For 7 crystals of four elements I have put together the effective electron mass and band gap below. None of these numbers are measured. They come from WC calculations run in SIESTA. The structures were not relaxed with the same method. That step had been done with PBEsol beforehand. The mean atomic mass column did not need any calculation, since it comes straight from the chemical formula.

| crystal | mean atomic mass (u) | electron mass (mₑ) | band gap (eV) |
|---|---|---|---|
| YScInN3 (Imm2) | 48.5 | 0.373 | 1.09 |
| Sc3AlB2N6 (Cm) | 22.3 | 0.645 | 1.14 |
| Ca2TiSnO6 (P4/mmm) | 34.3 | 0.624 | 1.79 |
| Sr2ZrSnO6 (Pmm2) | 48.1 | 0.314 | 2.43 |
| ScAl6InN8 (Cm) | 27.1 | 0.323 | 2.65 |
| Ba3ZrHf2O9 (P4/mmm) | 66.9 | 0.490 | 3.22 |
| La2ScAlO6 (Pm) | 44.6 | 0.637 | 3.92 |

The band gap ranges from 1.09 eV for YScInN3 up to 3.92 eV for La2ScAlO6. There is no clear pattern linking the mean atomic mass to the band gap in these data. If you separate out the 4 crystals that contain oxygen, their mean band gap is 2.84 eV, compared with 1.63 eV for the rest.